We calculated the defect formation energy and gap between filled and empty levels of 7 oxygen interstitials in crystals that contain tin with PBEsol, using Quantum ESPRESSO. The table shows the results.

| crystal | crystal structure | defect | defect formation energy (eV) | gap between filled and empty levels (eV) |
|---|---|---|---|---|
| Ge7Sn | P3m1 | O interstitial, cell of 33 atoms | -1.6 | 0.000 |
| GeSn3Te4 | R3m | O interstitial, cell of 33 atoms | -0.8 | 0.000 |
| Si2GeSn3 | P3m1 | O interstitial, cell of 25 atoms | -2.3 | 0.091 |
| TiSnPb2O6 | I4mm | O interstitial, cell of 31 atoms | 3.5 | 0.165 |
| SnC | wurtzite | O interstitial, cell of 37 atoms | 0.1 | 0.953 |
| SnSiO4 | Cmmm | O interstitial, cell of 25 atoms | 1.8 | 2.243 |
| Mg2SiSnO6 | R3 | O interstitial, cell of 41 atoms | 2.3 | 2.932 |

For the 3 crystals that contain germanium, the mean gap between filled and empty levels comes to 0.030 eV. The remaining crystals have a mean of 1.573 eV. Crystals with a larger gap between filled and empty levels mostly have a higher defect formation energy as well. The tendency does not hold for the O interstitial in SnSiO4 and the O interstitial in TiSnPb2O6. Although the gap between filled and empty levels of the O interstitial in SnSiO4 is larger (2.243 eV against 0.165 eV), its defect formation energy is lower (1.8 eV against 3.5 eV). The defect energies are for neutral defects, with atoms exchanged with the pure elements.